The change in volume per atom, distance to the site's neighbours and density of states near the Fermi level of some point defects in crystals that contain tantalum

The table lists the change in volume per atom, distance to the site's neighbours and density of states near the Fermi level of 7 point defects in crystals that contain tantalum. All values were calculated with PBEsol in the unnamed plane-wave code.

```
crystal   crystal structure                      defect  change in volume (%)  mean distance to neighbours (Å)  DOS within 0.4 eV of the Fermi level (states/eV per atom)
TaCo3            Cu3Au type                     12.5% W                 -0.45                           2.5087                                                       1.03
TaSi2                P6_222                    11.1% Hf                  0.96                           2.7174                                                       0.29
TaCo2           cubic Laves   V-doped, cell of 24 atoms                 -1.13                           2.7456                                                       1.44
TaNbP2                   Cm                    5.56% Ge                  0.58                           2.5761                                                       0.24
TaNbC2                 C2/m                      25% Mo                 -0.89                           2.2221                                                       0.32
ZrTaC2                 R-3m                     12.5% W                 -0.53                           2.2092                                                       0.29
TaAl5Rh4             P4/mmm  Zn-doped, cell of 40 atoms                 -0.06                           2.5800                                                       0.29
```

In the table, the change in volume per atom ranges from -1.13 % for V-doped TaCo2 to 0.96 % for TaSi2 with 11.1% Hf. So TaSi2 with 11.1% Hf has the largest change in volume per atom and V-doped TaCo2 the smallest change in volume per atom. Crystals with a higher density of states near the Fermi level mostly have a smaller change in volume per atom. This is a trend, not a strict rule. TaCo3 with 12.5% W does not fit the trend when compared with TaNbC2 with 25% Mo. It has the higher density of states near the Fermi level of the two (1.03 states/eV per atom and 0.32 states/eV per atom). However, its change in volume per atom is larger (-0.45 % and -0.89 %).